# Worked example: band gaps of crystals of space group Cmcm

We look at 7 crystals of space group Cmcm. The table gives their band gaps. The values were calculated in VASP with rSCAN. All structures were first relaxed. This was done with PBE. Note the mean atomic mass column. It is taken from the formula, not from the calculations.

```
crystal   mean atomic mass (u)  band gap (eV)
CsCuCl2                  66.84          2.276
SrRuO3                   47.34          0.000
CsInCl2                  79.66          2.074
CaSi                     34.08          0.000
YAlSi                    47.99          0.000
CsYCdSe3                 95.19          2.576
VCrO4                    27.82          1.351
```

Take the 3 crystals that contain caesium. Their band gap is 2.309 eV on average. The remaining crystals average 0.338 eV. Sort the crystals by band gap. The mean atomic mass then mostly grows as well. So a larger band gap tends to mean a higher mean atomic mass. Not every pair follows the trend. Take VCrO4 and SrRuO3, with a band gap of 1.351 eV and 0.000 eV. The mean atomic mass values are 27.82 u and 47.34 u. So the mean atomic mass of VCrO4 is lower, against the trend.